# Crystals of space group R-3m that contain carbon compared by lattice parameter a, band gap and formation energy

For 7 crystals of space group R-3m that contain carbon we calculated lattice parameter a, band gap and formation energy with AM05, using Quantum ESPRESSO, and collected the results in the table.

```
crystal  a (Å)  band gap (eV)  formation energy (eV/atom)
NbVC2     3.04            0.0                     -0.5335
TiNbC2    3.09            0.0                     -0.7987
ScNbC2    3.17            0.0                     -0.6657
ZrNbC2    3.21            0.0                     -0.7938
CaCN2     3.69            3.6                     -0.8730
CaP2C     4.63            0.7                      0.0223
CaAs2C    4.82            0.6                      0.3011
```

No crystal here exceeds the lattice parameter a of CaAs2C, which is 4.82 Å, and none falls below that of NbVC2, which is 3.04 Å. In most pairs, the crystal with the larger band gap also has the larger lattice parameter a. CaCN2 and CaAs2C go against this. The band gap is 3.6 eV for CaCN2 and 0.6 eV for CaAs2C, while the lattice parameter a is 3.69 Å for CaCN2 and 4.82 Å for CaAs2C, so CaCN2 has the smaller lattice parameter a despite its larger band gap. Of the crystals in the table, 4 contain niobium. Their mean lattice parameter a is 3.13 Å, and that of the others is 4.38 Å.